# Calculated minimum direct gap, electron affinity and ionisation energy of films with (001) faces that contain oxygen

We calculate the minimum direct gap, electron affinity and ionisation energy of 11 films with (001) faces that contain oxygen. We use HSEsol and run the calculations in VASP. The table below shows the results. All structures are first relaxed with PBEsol. Only then do we compute the values.

| crystal | crystal structure | film | minimum direct gap (eV) | electron affinity (eV) | ionisation energy (eV) |
|---|---|---|---|---|---|
| TaAlO4(001) | – | 10 Å, O at the surface | 4.5 | 3.5 | 8.0 |
| HfTiO4(001) | P2/c | 10.1 Å | 3.7 | 3.4 | 7.1 |
| SnSO(001) | P2_13 | 8.6 Å | 1.6 | 5.2 | 6.7 |
| Mg4Sb2O(001) | I4/mmm | 21.6 Å | 0.9 | 4.4 | 4.6 |
| TiGe2O6(001) | C2 | 17.3 Å | 5.5 | 4.2 | 9.6 |
| SnO2(001) | rutile | 8.0 Å | 2.2 | 5.6 | 7.8 |
| BeO(001) | P4_2/mnm | 9.4 Å | 7.0 | 1.3 | 8.3 |
| Sr2TiO4(001) | I4/mmm | 6.3 Å | 3.5 | 1.6 | 5.0 |
| AlGaCu2O4(001) | Pnnm | 4.4 Å | 2.3 | 3.3 | 5.6 |
| TiO2(001) | P4_2/mnm | 4.4 Å | 2.9 | 3.5 | 6.4 |
| ZnO(001) | rock salt | 4.3 Å | 3.8 | 3.9 | 6.2 |

The ionisation energy and the minimum direct gap tend to rise together. A higher ionisation energy usually goes with a larger minimum direct gap. Sr2TiO4(001) has an ionisation energy of 5.0 eV and a minimum direct gap of 3.5 eV. SnSO(001) has a higher ionisation energy, 6.7 eV. Its minimum direct gap, 1.6 eV, is nonetheless smaller. This pair goes against the trend. Mg4Sb2O(001) shows the lowest ionisation energy, 4.6 eV. TiGe2O6(001) shows the highest, 9.6 eV.